A table of point defects in crystals that contain oxygen with their distance to the site's neighbours and change in volume per atom

This table holds calculated distance to the site's neighbours and change in volume per atom for 8 point defects in crystals that contain oxygen. The method was SevenNet-l3i5, run in SevenNet.

```
crystal    crystal structure                      defect  mean distance to neighbours (Å)  change in volume (%)
HfSiSn2O8               Cmmm  Cl-doped, cell of 24 atoms                             2.39                   6.2
MgZnCdO3                  Cm                    16.7% Ag                             2.27                  -0.3
InGaZnO4                 R3m  Cd-doped, cell of 28 atoms                             2.19                   3.6
Cd2GeSnO6                 R3  In-doped, cell of 40 atoms                             2.16                   4.1
CaAs2O6                P-31m  Sn-doped, cell of 27 atoms                             2.07                   3.5
Hf2FeNiO6                 R3                    12.5% Ga                             2.07                  -1.5
Na2WO4                spinel  Nb-doped, cell of 28 atoms                             1.88                   0.6
HfPbO3                  Pbam  Al-doped, cell of 40 atoms                             1.84                  -2.1
```

Cl-doped HfSiSn2O8 has the largest distance to the site's neighbours in the table, at 2.39 Å. Al-doped HfPbO3 has the smallest distance to the site's neighbours, at 1.84 Å. Crystals with a larger change in volume per atom tend to have a larger distance to the site's neighbours as well. The rule is not strict. Compare In-doped Cd2GeSnO6 and MgZnCdO3 with 16.7% Ag. In-doped Cd2GeSnO6 has the larger change in volume per atom, 4.1 % against -0.3 %. But its distance to the site's neighbours, 2.16 Å, is smaller than the 2.27 Å of MgZnCdO3 with 16.7% Ag.